The table below lists the maximum atomic spin moment and density of states near the Fermi level of 9 point defects in crystals that contain oxygen, all of which were calculated with PBE in SIESTA 5.4.2.

| crystal | crystal structure | defect | max. spin moment of an atom (μB) | DOS within 0.4 eV of the Fermi level (states/eV per atom) |
|---|---|---|---|---|
| Sr2HfRuO6 | I4/m | 8.33% Cl | 1.24 | 0.33 |
| NiO | rock salt | 12.5% Cu | 1.51 | 0.55 |
| NbVO4 | Pmma | V vacancy, cell of 23 atoms | 0.75 | 0.17 |
| VO2 | P4_2/mnm | V vacancy, cell of 23 atoms | 0.96 | 0.30 |
| VO | I4/mmm | Fe-doped, cell of 32 atoms | 3.21 | 0.52 |
| V3Al3C4O4 | Pm | 12.5% F | 1.56 | 0.31 |
| VBrO | – | 25% Cl, sheet | 2.34 | 0.60 |
| CoNi3O4 | Cmmm | Ga-doped, cell of 32 atoms | 2.60 | 0.70 |
| TiTaO4 | I4_1md | Pb-doped, cell of 36 atoms | 0.73 | 0.31 |

Of all the crystals listed, Fe-doped VO shows the largest maximum atomic spin moment (3.21 μB) and Pb-doped TiTaO4 the smallest (0.73 μB). The maximum atomic spin moment and the density of states near the Fermi level broadly rise together: crystals whose maximum atomic spin moment is larger usually also have a higher density of states near the Fermi level. An exception to the trend appears when Fe-doped VO is compared with VBrO with 25% Cl. The maximum atomic spin moment of Fe-doped VO, 3.21 μB, is larger than that of VBrO with 25% Cl, 2.34 μB, and still its density of states near the Fermi level is lower, 0.52 states/eV per atom against 0.60 states/eV per atom.